Calculated defect formation energy and maximum gap near the Fermi level of point defects in crystals that contain selenium

This table holds calculated defect formation energy and maximum gap near the Fermi level for 21 point defects in crystals that contain selenium. The method is PBE+D3(BJ), and the program is the unnamed code.

| crystal | crystal structure | defect | defect formation energy (eV) | max. gap near the Fermi level (eV) |
|---|---|---|---|---|
| HfSeS | P3m1 | Se interstitial, +1.5% biaxial strain in the (0001) plane, cell of 28 atoms | 2.06 | 0.81 |
| WSeS | C2/m | S-on-Se antisite (site 1 of 2), cell of 24 atoms | -0.57 | 0.89 |
| WMoSe2S2 | P-6m2 | S interstitial, cell of 25 atoms | 2.93 | 0.37 |
| InSe | R3m | Se vacancy (site 2 of 2), cell of 27 atoms | 2.25 | 0.59 |
| In8Se5S3 | Pm | S-on-Se antisite (site 1 of 5), cell of 32 atoms | -0.24 | 0.52 |
| Bi4Te3Se3 | Pm | Bi vacancy (site 3 of 8), cell of 39 atoms | 2.70 | 0.23 |
| Ga3InSe3S | P3m1 | Ga vacancy (site 3 of 3), cell of 31 atoms | 2.51 | 0.55 |
| Mo4TeSe4S3 | Cm | S-on-Se antisite (site 3 of 4), cell of 24 atoms | -0.50 | 0.61 |
| SnSeS | P-3m1 | Se-on-S antisite, cell of 24 atoms | 0.23 | 0.74 |
| PtSnSe2S2 | Pm | Pt vacancy, cell of 23 atoms | 3.05 | 0.39 |
| Hf3Se5S | Cm | Se vacancy (site 2 of 5), cell of 26 atoms | 3.51 | 0.81 |
| BiSb3Te5Se | Cm | Sb-on-Te antisite (site 2 of 5), cell of 30 atoms | 0.69 | 0.20 |
| In2TeSe | Cm | Te-on-Se antisite (site 4 of 4), cell of 32 atoms | 0.39 | 0.40 |
| W4Se5S3 | Cm | S-on-W antisite (site 4 of 4), cell of 24 atoms | 4.95 | 0.27 |
| Ga8Se5S3 | P3m1 | Ga interstitial, cell of 49 atoms | 1.66 | 1.03 |
| Zr2SeS3 | P3m1 | Se-on-S antisite (site 3 of 3), cell of 54 atoms | 0.55 | 0.34 |
| GaIn3TeSe3 | P3m1 | Se interstitial, cell of 33 atoms | 1.40 | 0.37 |
| W2SeS3 | P3m1 | S vacancy (site 1 of 3), cell of 23 atoms | 3.56 | 0.58 |
| SiSe2 | Ibam | Si vacancy, cell of 35 atoms | 2.39 | 1.25 |
| Sn2SeS3 | P-3m1 | S vacancy, cell of 35 atoms | 1.93 | 0.46 |
| ZrSe2 | CdI2 type | Se vacancy, cell of 23 atoms | 0.95 | 0.67 |

The largest maximum gap near the Fermi level belongs to the Si vacancy in SiSe2 (1.25 eV), the smallest to the Sb-on-Te antisite in BiSb3Te5Se (0.20 eV). Here maximum gap near the Fermi level says little about defect formation energy. For the 5 crystals that contain tellurium, the mean maximum gap near the Fermi level comes to 0.36 eV. The remaining crystals give 0.64 eV. The defects are neutral. Their energies are for atoms exchanged with the pure elements.